Calculations with PET-MAD-S 1.6 in UPET yield the lattice parameter b, formation energy and lattice parameter a of the 14 crystals of space group Immm that contain sulfur in the table.

```
crystal,b (Å),formation energy (eV/atom),a (Å)
Ge2SnS3,5.572,-0.24,3.9178
Pb5Se4S,6.147,-0.69,4.3401
Cd3Se2S,5.609,-0.68,3.9566
Sn3Se2S,5.969,-0.42,4.2147
Hg5SeS4,5.638,-0.09,3.9287
Pb3Se2S,6.120,-0.69,4.3201
Sn5Se4S,5.994,-0.42,4.2338
MgPb2SeS2,5.857,-0.95,4.0230
Ge5SeS4,5.472,-0.16,3.8614
Cd7Se5S2,5.619,-0.68,3.9660
Ge7Se5S2,5.582,-0.14,3.9413
CdPb2S3,5.896,-0.70,4.0406
Ge3Se2S,5.573,-0.14,3.9330
Ge5Se4S,5.599,-0.14,3.9549
```

No crystal in the table exceeds the formation energy of Hg5SeS4 (-0.09 eV/atom), and none falls below that of MgPb2SeS2 (-0.95 eV/atom). A higher formation energy mostly goes with a smaller lattice parameter a. The tendency does not hold for Sn5Se4S and MgPb2SeS2: the formation energy of Sn5Se4S is higher (-0.42 eV/atom against -0.95 eV/atom), but its lattice parameter a, 4.2338 Å, is larger than that of MgPb2SeS2, 4.0230 Å. Ge7Se5S2 likewise departs from the trend. With a higher formation energy than Ge2SnS3 (-0.14 eV/atom against -0.24 eV/atom), it has a lattice parameter a that is larger, 3.9413 Å against 3.9178 Å. The mean formation energy is -0.76 eV/atom for the 4 crystals that contain lead and -0.31 eV/atom for all others.